Point defects in crystals that contain sulfur and their distance to the site's neighbours and change in volume per atom

The following table gathers calculated distance to the site's neighbours and change in volume per atom for 13 point defects in crystals that contain sulfur. The calculations were performed in VASP 6.6.1 at the rev-vdW-DF2 level.

\begin{tabular}{lrrrr}
\hline
crystal & crystal structure & defect & mean distance to neighbours (Å) & change in volume (\%) \\
\hline
HgS & P3\_221 & Au-doped, cell of 24 atoms & 2.370 & -3.09 \\
MoS2 & P6\_3/mmc & Nb-doped, cell of 24 atoms & 2.440 & 0.29 \\
WMoTe3S & P3m1 & Nb-doped, cell of 24 atoms & 2.633 & 0.86 \\
WS2 & P6\_3/mmc & C-doped, cell of 24 atoms & 2.035 & -0.48 \\
ZrSnSe2S2 & P3m1 & 25\% Cl & 2.680 & -0.36 \\
MnBi2Te2S2 & R3m & 25\% Sn & 2.909 & -2.32 \\
Sn2SeS3 & Cm & 16.7\% As & 2.737 & -2.89 \\
W4Se5S3 & P3m1 & Cl-doped, cell of 36 atoms & 2.508 & -0.74 \\
Ge2SeS & Pmn2\_1 & 6.25\% Li & 2.425 & -0.58 \\
GeSb2S4 & R3m & 6.25\% Cl & 2.872 & 1.74 \\
Ga3InSe3S & P3m1 & Al-doped, cell of 32 atoms & 2.435 & 0.03 \\
FeS & P4/nmm & 25\% Sb & 2.524 & 10.94 \\
Mo2SeS3 & P2\_1/m & Br-doped, cell of 24 atoms & 2.650 & 0.17 \\
\hline
\end{tabular}

The extremes of distance to the site's neighbours are found in MnBi2Te2S2 with 25% Sn (2.909 Å) and C-doped WS2 (2.035 Å). The change in volume per atom does not appear to follow the distance to the site's neighbours in any consistent way here. A similar distance to the site's neighbours does not guarantee a similar change in volume per atom: Cl-doped W4Se5S3 (2.508 Å) and FeS with 25% Sb (2.524 Å) have changes in volume per atom of −0.74 % and 10.94 % respectively.